For 11 crystals of space group R-3m, the formation energy, bulk modulus and elastic constant C33 were calculated with MACE-MPA-0, using MACE, and are listed in the table. The mean atomic mass in the table follows from the chemical formula alone.

| crystal | formation energy (eV/atom) | mean atomic mass (u) | bulk modulus (GPa) | C33 (GPa) |
|---|---|---|---|---|
| ScZn2Al3O8 | -2.8047 | 27 | 179.8 | 370 |
| Al3In2N5 | -0.5350 | 38 | 225.9 | 485 |
| YSc2GaN4 | -1.3623 | 38 | 179.6 | 362 |
| MgGa2P2 | -0.3914 | 45 | 71.3 | 135 |
| Ga4InN5 | 0.0553 | 46 | 195.7 | 400 |
| Li2ScTaCo4 | -0.0107 | 59 | 133.1 | 230 |
| LuCuO2 | -2.5955 | 68 | 129.8 | 281 |
| Co3Ge2Se2 | -0.0640 | 69 | 104.6 | 129 |
| Co3Cu3Sn2 | 0.0989 | 76 | 149.4 | 278 |
| Hf2Al3Rh | -0.6918 | 90 | 137.7 | 242 |
| Hf8BN3O4 | -2.0378 | 97 | 214.3 | 322 |

As a rule, the bulk modulus is higher where the elastic constant C33 is higher, though the trend is not strict. One exception is ScZn2Al3O8. Its elastic constant C33 of 370 GPa is higher than the 322 GPa of Hf8BN3O4, but its bulk modulus, 179.8 GPa, is lower than that of Hf8BN3O4, 214.3 GPa. The bulk modulus ranges from 71.3 GPa for MgGa2P2 to 225.9 GPa for Al3In2N5.